### Calculated band gaps of crystals that contain lithium

The values in this table come from r2SCAN calculations in Quantum ESPRESSO 7.5 and cover the band gaps of 11 crystals that contain lithium. A relaxation with PBEsol precedes these calculations and supplies the crystal structures. The mean atomic mass column derives from the formula of each crystal, not from the calculations.

| crystal | structure | band gap (eV) | mean atomic mass (u) |
|---|---|---|---|
| NaLiH2 | P4/mmm | 4.4 | 8 |
| LiC | Immm | 3.7 | 9 |
| LiH | rock salt | 3.6 | 4 |
| CsLiO | Cmcm | 1.9 | 52 |
| LiCoO2 | P6_3mc | 1.5 | 24 |
| LiS | P6_3/mmc | 1.3 | 20 |
| Li4VH4 | I4/m | 0.5 | 9 |
| LiAl3 | Cu3Au type | 0.0 | 22 |
| LiPt | WC type | 0.0 | 101 |
| LiAg3 | P6_3/mmc | 0.0 | 83 |
| Li2TaOsS6 | R3 | 0.0 | 58 |

A higher mean atomic mass tends to go with a smaller band gap in this table. Counter to this tendency, the band gap of CsLiO (1.9 eV) is larger than that of Li4VH4 (0.5 eV), even though the mean atomic mass of CsLiO is higher (52 u vs 9 u). Among the 3 crystals that contain hydrogen, the mean band gap is 2.8 eV, against 1.1 eV for all other entries.